**Band gap, volume per atom and density across crystals of three elements**

For this table we took 10 crystals of three elements and ran r2SCAN+rVV10 calculations in VASP to get their band gap, volume per atom and density.

```json
[
  {"crystal": "Nb2AlN (P6_3/mmc)", "band gap (eV)": 0.00, "volume per atom (Å³)": 14.050, "density (g/cm³)": 6.701},
  {"crystal": "InAu2Pd (P4/mmm)", "band gap (eV)": 0.00, "volume per atom (Å³)": 17.290, "density (g/cm³)": 14.771},
  {"crystal": "TaMoS4 (Pmmn)", "band gap (eV)": 0.00, "volume per atom (Å³)": 18.841, "density (g/cm³)": 5.951},
  {"crystal": "SrRu2As2 (I4/mmm)", "band gap (eV)": 0.00, "volume per atom (Å³)": 19.575, "density (g/cm³)": 7.458},
  {"crystal": "In4Ni3Ag (Im-3m)", "band gap (eV)": 0.00, "volume per atom (Å³)": 16.115, "density (g/cm³)": 9.573},
  {"crystal": "PdGeTe3 (C2/m)", "band gap (eV)": 0.25, "volume per atom (Å³)": 30.270, "density (g/cm³)": 6.164},
  {"crystal": "InAlSb2 (P3m1)", "band gap (eV)": 0.89, "volume per atom (Å³)": 31.926, "density (g/cm³)": 5.010},
  {"crystal": "Ga2TeS2 (I4_1md)", "band gap (eV)": 2.42, "volume per atom (Å³)": 25.273, "density (g/cm³)": 4.352},
  {"crystal": "YScN2 (R3m)", "band gap (eV)": 2.55, "volume per atom (Å³)": 16.297, "density (g/cm³)": 4.123},
  {"crystal": "SiGe3O8 (Pmmm)", "band gap (eV)": 2.99, "volume per atom (Å³)": 8.982, "density (g/cm³)": 5.761}
]
```

On the whole, density and band gap pulled in opposite directions here. Where the density was higher, the band gap was mostly smaller. Take SiGe3O8 and Ga2TeS2. SiGe3O8 had a higher density (5.761 g/cm³ vs. 4.352 g/cm³) but a larger band gap (2.99 eV vs. 2.42 eV), which went against the trend.